## A look at crystals of space group I-4m2 through their mean nearest-neighbour distance and minimum optical phonon frequency

For 7 crystals of space group I-4m2, we calculated the mean nearest-neighbour distance and minimum optical phonon frequency with PBEsol, using VASP. The results are collected in the table that follows.

| crystal | mean nearest-neighbour distance (Å) | min. optical phonon at Γ (cm⁻¹) |
|---|---|---|
| Al3Ga2Sb5 | 2.6594 | 43.05 |
| Ga2InSbP2 | 2.4663 | 59.68 |
| Al3Ga2As5 | 2.4567 | 60.30 |
| Cd4HgSe5 | 2.6401 | 23.24 |
| TlAuTe2 | 2.8619 | 40.41 |
| GaSb2AsP2 | 2.5182 | −27.78 |
| Al3Ga2P5 | 2.3628 | 74.54 |

The highest minimum optical phonon frequency belongs to Al3Ga2P5 (74.54 cm⁻¹), while GaSb2AsP2 has the lowest (−27.78 cm⁻¹). The mean nearest-neighbour distance and the minimum optical phonon frequency are broadly linked in an inverse way, in that crystals with a larger mean nearest-neighbour distance mostly show a lower minimum optical phonon frequency.

Compare Al3Ga2Sb5 and GaSb2AsP2: the mean nearest-neighbour distance is larger for Al3Ga2Sb5 (2.6594 Å, against 2.5182 Å), while the minimum optical phonon frequency is higher (43.05 cm⁻¹, against −27.78 cm⁻¹). Along Al3Ga2P5 74.54 cm⁻¹, Al3Ga2As5 60.30 cm⁻¹, Al3Ga2Sb5 43.05 cm⁻¹, which differ only in one element taken from successive rows of the same group, the minimum optical phonon frequency decreases throughout. Phonon frequencies are normally positive. When the table shows a negative one, it stands for an imaginary frequency, a sign that the crystal is not stable as built here.